Below you'll find maximum shift of a host atom, defect formation energy and outward shift of the neighbours of 8 point defects in crystals that contain nitrogen, as calculated with MACE-MPA-0 in MACE.

| crystal | crystal structure | defect | max. shift of a host atom (Å) | defect formation energy (eV) | mean outward shift of neighbours (Å) |
|---|---|---|---|---|---|
| Ni3N | P6_322 | N vacancy, cell of 23 atoms | 0.085 | 0.244 | -0.07 |
| AlIn2N3 | Cm | N vacancy (site 3 of 6), cell of 23 atoms | 0.343 | 2.507 | 0.01 |
| WMo3N4 | P-6m2 | Mo vacancy (site 2 of 2), cell of 31 atoms | 0.093 | 0.442 | 0.01 |
| TaW7N8 | Pm | W vacancy (site 2 of 7), cell of 31 atoms | 0.129 | -0.415 | 0.02 |
| ScInN2 | R-3m | Sc vacancy, +2% biaxial strain in the (0001) plane, cell of 27 atoms | 0.202 | 4.997 | 0.20 |
| AlGa3InN5 | Cm | Ga vacancy (site 3 of 3), cell of 29 atoms | 0.227 | 6.592 | 0.21 |
| Ga5InN6 | R3 | Ga vacancy (site 2 of 3), cell of 23 atoms | 0.305 | 6.883 | 0.27 |
| ZrSi5N8 | I-4 | Zr-on-Si antisite (site 1 of 2), cell of 28 atoms | 0.512 | -0.685 | 0.28 |

The largest outward shift of the neighbours in the table belongs to the Zr-on-Si antisite in ZrSi5N8 at 0.28 Å, and the smallest to the N vacancy in Ni3N at -0.07 Å. Mostly, the crystals with a larger maximum shift of a host atom also show a larger outward shift of the neighbours. Compare the N vacancy in AlIn2N3 with the Sc vacancy in ScInN2: the N vacancy in AlIn2N3 has the larger maximum shift of a host atom, 0.343 Å against 0.202 Å, while its outward shift of the neighbours of 0.01 Å is smaller than the 0.20 Å of the Sc vacancy in ScInN2.

All defects here are neutral, with energies given for atoms exchanged with the pure elements.